Films with (110) faces compared by electron affinity, band gap, ionisation energy and mean nearest-neighbour distance

Below you'll find electron affinity, band gap, ionisation energy and mean nearest-neighbour distance for 12 films with (110) faces. These are calculated values (PBEsol, run in GPAW 26.7.0).

```
crystal       crystal structure                     film  electron affinity (eV)  band gap (eV)  ionisation energy (eV)  mean nearest-neighbour distance (Å)
Cs3I2Br(110)             P4/mmm                    9.4 Å                    1.49           3.54                     5.0                                 3.74
SrTe(110)             rock salt                   18.7 Å                    2.79           1.38                     4.2                                 3.26
KCl(110)              CsCl type                   10.6 Å                    1.21           4.35                     5.6                                 3.20
InBi(110)           zinc blende                    9.5 Å                    3.95           0.23                     4.2                                 2.89
ZnSnSb2(110)              I-42d                    4.5 Å                    4.32           0.49                     4.8                                 2.65
KF(110)                       –   11 Å, K at the surface                    0.83           4.79                     5.6                                 2.57
SnSeS(110)                 Imma                   10.6 Å                    5.30           0.52                     5.8                                 2.56
GaAs(110)           zinc blende                   12.1 Å                    4.09           0.83                     4.9                                 2.45
AlAs(110)                     –  14 Å, As at the surface                    4.61           0.74                     5.3                                 2.45
AlCuS2(110)               I-42d                    5.6 Å                    4.70           1.01                     5.7                                 2.22
Cs2SiF6(110)              Fm-3m                   12.5 Å                    1.26           6.56                     7.8                                 2.02
Si2GeC(110)               I-42d                    3.5 Å                    4.30           0.68                     5.0                                 1.94
```

Crystals with a larger band gap mostly have a smaller electron affinity, though not in every case. It doesn't hold for AlCuS2(110) and InBi(110). With 1.01 eV against 0.23 eV, AlCuS2(110) has the larger band gap of the two, yet its electron affinity (4.70 eV) is larger than that of InBi(110) (3.95 eV).